**A table of mean nearest-neighbour distance, formation energy and density for crystals of space group Cmmm that contain oxygen**

Here we have 10 crystals of space group Cmmm that contain oxygen, and for each one the table lists the mean nearest-neighbour distance, formation energy and density, all calculated with MACE-MPA-0 in MACE 0.3.16. Some of these crystals exist only on paper, and calculations of this kind cannot tell whether all of them can be made.

```
crystal,mean nearest-neighbour distance (Å),formation energy (eV/atom),density (g/cm³)
Mg7ZnO8,2.1182,-2.66,3.89
Ca4TiRuO8,2.0396,-2.72,4.05
NbAlO4,1.9578,-2.86,4.76
TiSi2SnO8,1.8389,-2.54,5.01
ZrSiGe2O8,1.8811,-2.36,5.38
HfSi3O8,1.8226,-2.89,5.95
SiGeSn2O8,1.8802,-1.97,6.06
Ba3Zr2SnO9,2.2790,-3.03,6.26
Ta2O5,1.9530,-3.04,7.38
HfRu2Pb3O9,2.1580,-1.60,9.50
```

Nothing in the table has a density above that of HfRu2Pb3O9, 9.50 g/cm³, or below that of Mg7ZnO8, 3.89 g/cm³. As for density and mean nearest-neighbour distance, I can't see a clear link between them in these numbers.